Data set: minimum direct gap, mean nearest-neighbour distance and effective hole mass of crystals of space group Pmn2_1

This table lists the minimum direct gap, mean nearest-neighbour distance and effective hole mass of 8 crystals of space group Pmn2_1. We calculate all values with PBE in VASP.

<table>
<tr><th>crystal</th><th>minimum direct gap (eV)</th><th>mean nearest-neighbour distance (Å)</th><th>hole mass (mₑ)</th></tr>
<tr><td>Cs2InAuI6</td><td>0.33</td><td>3.0600</td><td>0.97</td></tr>
<tr><td>OsTeSe</td><td>0.90</td><td>2.5573</td><td>0.83</td></tr>
<tr><td>BaCaH4</td><td>3.17</td><td>2.4047</td><td>1.42</td></tr>
<tr><td>RuAsP</td><td>0.88</td><td>2.3610</td><td>0.32</td></tr>
<tr><td>TaVS5</td><td>0.73</td><td>2.1975</td><td>1.14</td></tr>
<tr><td>GaInN2</td><td>0.31</td><td>2.0134</td><td>0.14</td></tr>
<tr><td>Li3BiO4</td><td>1.36</td><td>1.9867</td><td>1.09</td></tr>
<tr><td>SiGeO4</td><td>2.56</td><td>1.8280</td><td>1.32</td></tr>
</table>

- In these data, the minimum direct gap does not follow the mean nearest-neighbour distance in any clear way.
- With mean nearest-neighbour distances of 2.4047 Å and 2.3610 Å, BaCaH4 and RuAsP are almost alike in this respect. Their minimum direct gaps, 3.17 eV and 0.88 eV, are not.
- The table's largest mean nearest-neighbour distance belongs to Cs2InAuI6 (3.0600 Å), its smallest to SiGeO4 (1.8280 Å).